### Table of calculated effective hole mass, effective electron mass and minimum direct gap for crystals of space group C2/m that contain oxygen

For 8 crystals of space group C2/m that contain oxygen, the effective hole mass, effective electron mass and minimum direct gap were calculated with PBEsol using VASP 6.6.1. The results are collected in the following table.

| crystal | hole mass (mₑ) | electron mass (mₑ) | minimum direct gap (eV) |
|---|---|---|---|
| LuYSi2O7 | 2.7 | 0.483 | 4.7 |
| LaLuO3 | 2.1 | 1.181 | 3.9 |
| LaY5Ta2O14 | 2.0 | 1.863 | 3.6 |
| Hf2Al2O7 | 1.6 | 0.505 | 3.4 |
| Ga4SiO8 | 3.4 | 0.295 | 2.6 |
| Tl2CO3 | 2.1 | 0.490 | 2.5 |
| Ga4SnO8 | 2.9 | 0.251 | 2.1 |
| Mg2GeSn2O8 | 6.7 | 0.285 | 1.8 |

- The effective electron mass ranges from 0.251 mₑ for Ga4SnO8 to 1.863 mₑ for LaY5Ta2O14.
- In general, the effective hole mass is smaller where the effective electron mass is larger, with some exceptions.
- Not every pair follows the trend, however. LaLuO3 has a larger effective electron mass than Hf2Al2O7, with 1.181 mₑ compared with 0.505 mₑ, but its effective hole mass of 2.1 mₑ is larger than the 1.6 mₑ of Hf2Al2O7.